A computational survey of minimum direct gap and volume per atom in crystals that contain bromine

We report the minimum direct gap and volume per atom of 6 crystals that contain bromine. All values were obtained from r2SCAN+D3(BJ) calculations performed with VASP.

| crystal | minimum direct gap (eV) | volume per atom (Å³) |
|---|---|---|
| BeIBr (Ima2) | 5.02 | 31.0 |
| InBr3 (C2/m) | 3.16 | 31.3 |
| Be4I5Br3 (P1) | 4.91 | 32.0 |
| BiBr3 (P6_322) | 2.56 | 33.6 |
| TeBr4 (I4_1/amd) | 2.64 | 34.3 |
| SnBr4 (P2_1/c) | 2.98 | 36.4 |

- Among the crystals considered, SnBr4 has the largest volume per atom (36.4 Å³), while BeIBr has the smallest (31.0 Å³).
- The volume per atom generally runs counter to the minimum direct gap, being smaller in crystals whose minimum direct gap is larger.
- One departure from the trend concerns SnBr4 and BiBr3: the minimum direct gap of SnBr4 is larger (2.98 eV versus 2.56 eV), yet its volume per atom (36.4 Å³) is larger than that of BiBr3 (33.6 Å³).